For 8 crystals of space group P2_13 that contain silicon, the minimum optical phonon frequency, mean nearest-neighbour distance and maximum zone-centre phonon frequency without LO shift given here were obtained from calculations with PET-MAD-S 1.6, performed in UPET. The mean atomic mass requires no calculation of the crystal, since it is fixed by the chemical formula.

\begin{tabular}{lrrrr}
\hline
crystal & min. optical phonon at Γ (cm⁻¹) & mean atomic mass (u) & mean nearest-neighbour distance (Å) & max. phonon at Γ, no LO shift (cm⁻¹) \\
\hline
PtSi & 48.99 & 112 & 2.449 & 294 \\
PdSi & 90.49 & 67 & 2.538 & 270 \\
OsSi & 106.61 & 109 & 2.369 & 466 \\
NiSi & 113.12 & 43 & 2.317 & 384 \\
IrSi & 114.18 & 110 & 2.436 & 332 \\
RuSi & 137.77 & 65 & 2.377 & 403 \\
CoSi & 185.52 & 44 & 2.279 & 440 \\
FeSi & 207.14 & 42 & 2.254 & 468 \\
\hline
\end{tabular}

Of all the entries, PdSi shows the largest mean nearest-neighbour distance (2.538 Å), while FeSi shows the smallest mean nearest-neighbour distance (2.254 Å). A larger mean nearest-neighbour distance is, for the most part, accompanied by a lower maximum zone-centre phonon frequency without LO shift. A counterexample is provided by OsSi and NiSi. With a mean nearest-neighbour distance of 2.369 Å, OsSi exceeds the 2.317 Å of NiSi in this respect, yet its maximum zone-centre phonon frequency without LO shift is higher: 466 cm⁻¹, as opposed to 384 cm⁻¹ for NiSi. In the series NiSi 2.317 Å, PdSi 2.538 Å, PtSi 2.449 Å, a single element is replaced by the next one down its group of the periodic table, but the mean nearest-neighbour distance neither rises nor falls consistently.